# Results for films with (11-20) faces: ionisation energy, electron affinity and band gap

Listed are 8 films with (11-20) faces with their ionisation energy, electron affinity and band gap, each calculated with PBEsol in Quantum ESPRESSO.

<table>
<tr><th>crystal</th><th>crystal structure</th><th>film</th><th>ionisation energy (eV)</th><th>electron affinity (eV)</th><th>band gap (eV)</th></tr>
<tr><td>Sc5Al3In2N10(11-20)</td><td>–</td><td>8 Å, In at the surface</td><td>3.698</td><td>3.43</td><td>0.3</td></tr>
<tr><td>Ge3C(11-20)</td><td>R3m</td><td>3.6 Å</td><td>4.673</td><td>4.19</td><td>0.5</td></tr>
<tr><td>GaTlAsP(11-20)</td><td>P3m1</td><td>10.2 Å</td><td>4.875</td><td>4.28</td><td>0.6</td></tr>
<tr><td>Si(11-20)</td><td>P6_3/mmc</td><td>7.7 Å, H-capped</td><td>4.896</td><td>3.30</td><td>1.6</td></tr>
<tr><td>GaAlN2(11-20)</td><td>P3m1</td><td>4.7 Å</td><td>5.519</td><td>3.90</td><td>1.6</td></tr>
<tr><td>AlGa2P2N(11-20)</td><td>P3m1</td><td>7.3 Å</td><td>5.553</td><td>4.20</td><td>1.4</td></tr>
<tr><td>Cd4HgSe4S(11-20)</td><td>R3m</td><td>8.6 Å</td><td>5.638</td><td>4.49</td><td>1.2</td></tr>
<tr><td>MgZnCd2S4(11-20)</td><td>P3m1</td><td>4.0 Å</td><td>6.336</td><td>3.56</td><td>2.8</td></tr>
</table>

- On the whole, the band gap rises with the ionisation energy, though not in every case.
- An exception is Cd4HgSe4S(11-20): its ionisation energy is higher than that of Si(11-20) (5.638 eV against 4.896 eV), yet its band gap is smaller (1.2 eV against 1.6 eV).
- At the extremes of ionisation energy stand MgZnCd2S4(11-20) with 6.336 eV and Sc5Al3In2N10(11-20) with 3.698 eV.